Here are 15 crystals that contain lanthanum. For each one we give the elastic constant C13, Debye temperature, elastic constant C44 and mean nearest-neighbour distance, calculated with PBEsol in VASP.

| crystal | structure | C13 (GPa) | elastic Debye temperature (K) | C44 (GPa) | mean nearest-neighbour distance (Å) |
|---|---|---|---|---|---|
| LaI3 | P6_3/m | 24 | 149.3 | 22.9 | 3.273 |
| LaYSe3 | P3m1 | 50 | 178.1 | 36.2 | 2.888 |
| LaPd5 | P6/mmm | 108 | 291.6 | 54.3 | 2.730 |
| LaLuO3 | P-6m2 | 53 | 314.0 | 31.9 | 2.289 |
| KLaHfO4 | P4/nmm | 76 | 351.8 | 38.0 | 2.159 |
| KLaO2 | R-3m | 33 | 355.6 | 24.8 | 2.543 |
| La2MoO6 | P-31m | 117 | 361.5 | 55.7 | 2.039 |
| La2CdSiO6 | R-3 | 105 | 365.7 | 31.4 | 1.965 |
| LaMgNO | P4/mmm | 88 | 490.1 | 83.4 | 2.325 |
| LaY2AlO6 | R3 | 80 | 490.3 | 53.5 | 2.060 |
| NaLaSn2O6 | P4/mmm | 97 | 501.1 | 62.6 | 2.175 |
| NaLaZr2O6 | P4/mmm | 106 | 530.2 | 55.7 | 2.208 |
| LaSc2AlO6 | R3 | 105 | 613.3 | 78.8 | 2.014 |
| LaAl3C3 | P6_3/mmc | 71 | 706.0 | 127.7 | 2.132 |
| NaLaSi2O6 | P4/mmm | 175 | 784.2 | 183.2 | 1.937 |

Crystals with a higher elastic constant C44 tend to have a higher Debye temperature as well. LaPd5 and La2CdSiO6 break the pattern. LaPd5 has the higher elastic constant C44, at 54.3 GPa against 31.4 GPa. Its Debye temperature, 291.6 K, is lower than the 365.7 K of La2CdSiO6.